We calculated the mean nearest-neighbour distance and density of 6 crystals of space group Pm-3m with RPBE, using GPAW, and the results are collected in the following table. The mean atomic mass is not a calculated quantity but follows directly from the chemical formula.

```
crystal  mean nearest-neighbour distance (Å)  density (g/cm³)  mean atomic mass (u)
Mg3ZnO4                                 2.16            4.175                    25
MgNi3C                                  2.08            6.180                    42
Ge4TeS3                                 2.83            4.696                    64
Ge4Te3S                                 2.97            5.582                    88
HfTa3C4                                 2.27           13.659                    96
Sb                                      3.14            6.557                   122
```

The data suggest that the mean nearest-neighbour distance is generally larger in crystals whose mean atomic mass is higher. One departure from the trend involves MgNi3C and Mg3ZnO4: MgNi3C has the higher mean atomic mass of the two (42 u versus 25 u) but the smaller mean nearest-neighbour distance (2.08 Å versus 2.16 Å).